## Maximum atomic spin moment, formation energy and volume per atom of crystals of space group Fmm2

I calculated the maximum atomic spin moment, formation energy and volume per atom of 11 crystals of space group Fmm2 with PBE+U, running VASP, and set out the values in the table below.

```
crystal,max. spin moment of an atom (μB),formation energy (eV/atom),volume per atom (Å³)
Ba4V6MoO16,1.83,-2.648,20.4
Sr4Co6MoO16,2.95,-2.055,17.3
Ca4Cr7O16,2.85,-2.332,16.7
Ca4Co6MoO16,2.95,-2.039,16.3
Ca4Ni6O13,2.07,-1.654,15.9
KBa2Co3O6,1.73,-1.868,15.8
Sr4ScMn2O9,3.58,-2.858,13.9
Mg4Co6O13,2.96,-1.776,13.5
Ba2Sr2V3O10,1.00,-2.927,13.4
Sr2V3Ag2O10,0.98,-2.261,13.1
Li4CrTlO4,2.92,-1.802,12.4
```

The volume per atom ranges from 12.4 Å³ for Li4CrTlO4 to 20.4 Å³ for Ba4V6MoO16. I have looked for a pattern linking volume per atom and maximum atomic spin moment in these data and found none that is clear.